Calculations with PBE in VASP 6.6.1 were carried out for 11 films that contain selenium, and the resulting mean nearest-neighbour distance, ionisation energy, surface energy and band gap are tabulated below.

```
crystal            crystal structure    film  mean nearest-neighbour distance (Å)  ionisation energy (eV)  surface energy (J/m²)  band gap (eV)
Sc2GeTe2Se2(100)                Imm2   8.4 Å                                 2.68                    4.63                  0.210          0.557
Zn3CdHg2Se6(010)                  Cm  19.0 Å                                 2.52                    5.48                  0.155          0.633
Sn4PbSe5(100)                 I4/mmm   8.6 Å                                 2.82                    4.58                  0.193          0.834
SnPb4Se5(11-20)                 R-3m   8.7 Å                                 2.86                    4.60                  0.235          0.947
CdHgTeSe(11-20)                  R3m   6.8 Å                                 2.70                    5.27                  0.179          1.047
MgPbTeSe(11-20)                  R3m   8.5 Å                                 2.71                    5.08                  0.242          1.593
NaBiSe2(001)                   Fd-3m   6.0 Å                                 2.81                    4.92                  0.172          1.668
Bi2SeO2(101)                  I4/mmm   3.7 Å                                 2.30                    5.14                  0.288          1.706
Zn3Cd2SeS4(11-20)                R3m   8.0 Å                                 2.38                    6.07                  0.289          1.984
ZnSe(11-20)                 wurtzite   6.1 Å                                 2.43                    5.93                  0.290          2.228
Mg5Se2S3(11-20)                  R3m   6.2 Å                                 2.43                    6.02                  0.511          2.865
```

Among the crystals listed, the band gap is largest for Mg5Se2S3(11-20) at 2.865 eV and smallest for Sc2GeTe2Se2(100) at 0.557 eV. The surface energy mostly increases along with the band gap. NaBiSe2(001) does not follow this tendency. Compared with Sc2GeTe2Se2(100), it has the larger band gap (1.668 eV against 0.557 eV), but the lower surface energy (0.172 J/m² against 0.210 J/m²).